Below: effective hole masses for 6 crystals of three elements, as calculated with WC in Quantum ESPRESSO. The calculations started from structures already relaxed with PBE. The column for mean atomic mass came from the chemical formula alone, not from any calculation.

| crystal | hole mass (mₑ) | mean atomic mass (u) |
|---|---|---|
| Pb2Bi2O5 (P2_1/c) | 1.17 | 101.4 |
| TlReS4 (I4_1/amd) | 0.78 | 86.5 |
| ScInN2 (P4/nmm) | 0.49 | 46.9 |
| Ge5SnN8 (F-43m) | 0.96 | 42.4 |
| TiSiC2 (P6_3mc) | 0.59 | 25.0 |
| B2PN (P3m1) | 0.32 | 16.7 |

At the top of the range for effective hole mass stood Pb2Bi2O5 with 1.17 mₑ, and at the bottom stood B2PN with 0.32 mₑ. Crystals with a larger effective hole mass mostly had a higher mean atomic mass as well. Against this tendency, the mean atomic mass of Ge5SnN8 (42.4 u) was lower than that of TlReS4 (86.5 u), even though Ge5SnN8 had the larger effective hole mass (0.96 mₑ against 0.78 mₑ).